The net spin moments per atom of 7 crystals that contain fluorine follow. They were calculated with GPAW, using LDA. The geometries come from an earlier relaxation with r2SCAN. Mean atomic mass comes from the chemical formula alone, not from the calculations.

| crystal | structure | mean atomic mass (u) | net moment per atom (μB) |
|---|---|---|---|
| FeSbO2F2 | C2/c | 41.27 | 0.00 |
| RbCoF3 | P4/mmm | 40.28 | 0.00 |
| ZrCuF6 | Fm-3m | 33.59 | 0.12 |
| ZrCoF6 | Fm-3m | 33.02 | 0.38 |
| Mg2ZnCoF8 | P-1 | 27.08 | 0.25 |
| Na2CuF4 | P2_1/c | 26.50 | 0.14 |
| Mg3CoF8 | C2/m | 23.65 | 0.25 |

There is a negative tendency. Where the net spin moment per atom is larger, the mean atomic mass is mostly lower. An exception: ZrCoF6 has a larger net spin moment per atom than Na2CuF4 (0.38 μB against 0.14 μB). Its mean atomic mass is higher all the same (33.02 u against 26.50 u). Split the table. The 4 crystals that contain cobalt average 0.22 μB in net spin moment per atom. The others average 0.09 μB.